Computed minimum direct gaps of crystals that contain bismuth

The table below lists the minimum direct gaps of 6 crystals that contain bismuth, calculated with PBEsol+D3(BJ) in SIESTA 5.4.2. The crystal structures used here had been relaxed beforehand with PBEsol. The mean atomic mass in the table is not a calculated result but follows directly from the chemical formula.

| crystal | mean atomic mass (u) | minimum direct gap (eV) |
|---|---|---|
| BaLaBiH8 (C2) | 44.8 | 1.3 |
| AlBiO3 (P6_3/mmc) | 56.8 | 1.5 |
| MgSnBi2O6 (P4/mmm) | 65.7 | 1.2 |
| BaLaBiCl8 (C2) | 69.9 | 3.0 |
| In2Ag3BiO6 (C2/m) | 71.5 | 2.0 |
| BaLaBiI8 (C2) | 136.4 | 1.2 |

Across these crystals, knowing the mean atomic mass says little about the minimum direct gap.